The table lists the volume per atom, density of states near the Fermi level, formation energy and density of 9 crystals of space group Cm that contain arsenic, calculated with PBE in GPAW.

<table>
<tr><th>crystal</th><th>volume per atom (Å³)</th><th>DOS within 0.2 eV of the Fermi level (states/eV per atom)</th><th>formation energy (eV/atom)</th><th>density (g/cm³)</th></tr>
<tr><td>Au2As2TeSe2S3</td><td>27.772</td><td>0.372</td><td>0.03</td><td>5.5</td></tr>
<tr><td>AlB3Bi2As2</td><td>19.612</td><td>0.188</td><td>0.44</td><td>6.6</td></tr>
<tr><td>TaNbAsP</td><td>16.791</td><td>0.159</td><td>-0.81</td><td>9.4</td></tr>
<tr><td>TaNb3As2P2</td><td>16.792</td><td>0.166</td><td>-0.84</td><td>8.3</td></tr>
<tr><td>Ag2As2TeSe2S3</td><td>28.448</td><td>0.308</td><td>0.01</td><td>4.4</td></tr>
<tr><td>Ag2As2Te3S3</td><td>30.781</td><td>0.357</td><td>0.02</td><td>4.6</td></tr>
<tr><td>Cu2As2TeSe2S3</td><td>25.903</td><td>0.302</td><td>-0.01</td><td>4.2</td></tr>
<tr><td>Ga2InBi2As</td><td>31.874</td><td>0.099</td><td>-0.07</td><td>6.5</td></tr>
<tr><td>InB2Bi2As</td><td>22.823</td><td>0.348</td><td>0.49</td><td>7.6</td></tr>
</table>

The density ranges from 4.2 g/cm³ for Cu2As2TeSe2S3 to 9.4 g/cm³ for TaNbAsP. As a rule, though with exceptions, the crystals with a larger volume per atom have a lower density. Ga2InBi2As and Cu2As2TeSe2S3 run against this tendency: Ga2InBi2As has the larger volume per atom (31.874 Å³ against 25.903 Å³), yet its density is higher (6.5 g/cm³ against 4.2 g/cm³). Ga2InBi2As is the denser of the two, although its volume per atom is larger than that of Cu2As2TeSe2S3. The reason is the mean atomic mass, which is 124.5 u for Ga2InBi2As against 65.9 u for Cu2As2TeSe2S3. For the 4 crystals that contain sulfur, the mean density is 4.7 g/cm³. For the remaining crystals it is 7.7 g/cm³.